## Effective electron masses of crystals that contain cadmium

The effective electron masses of 10 crystals that contain cadmium are tabulated below. I obtained them from calculations with r2SCAN+D3(BJ), carried out in GPAW 26.7.0. The crystal structures were relaxed beforehand with r2SCAN. Mean atomic mass is fixed by the formula, so it is not a result of these calculations. I cannot judge from these calculations whether each of these crystals can be made. Some exist only as calculated structures on paper.

```
crystal            mean atomic mass (u)  electron mass (mₑ)
Ga2CdS4 (Ama2)                     54.3                0.25
Ga3InCd2S8 (C2)                    57.5                0.24
CdHClO (P6_3mc)                    41.2                0.33
Cd2TeSe (Cm)                      107.8                0.09
ZnCd4HgTe6 (Pm)                   123.4                0.07
CsCdIBr2 (P4/mmm)                 106.4                0.16
CsCdAs3O6 (R3)                     51.5                0.90
GaInCdS4 (Ama2)                    60.7                0.23
GaIn3Cd2S8 (C2)                    64.0                0.22
MgCdSi2As4 (I-4)                   61.6                0.23
```

- CsCdAs3O6 has the largest effective electron mass in the table, at 0.90 mₑ, and ZnCd4HgTe6 the smallest effective electron mass, at 0.07 mₑ.
- Effective electron mass and mean atomic mass broadly move in opposite directions. Most crystals with a larger effective electron mass have a lower mean atomic mass.
- I find that CsCdAs3O6 and CdHClO break the tendency. CsCdAs3O6 has the larger effective electron mass (0.90 mₑ to 0.33 mₑ), while its mean atomic mass, 51.5 u, is higher than that of CdHClO, 41.2 u.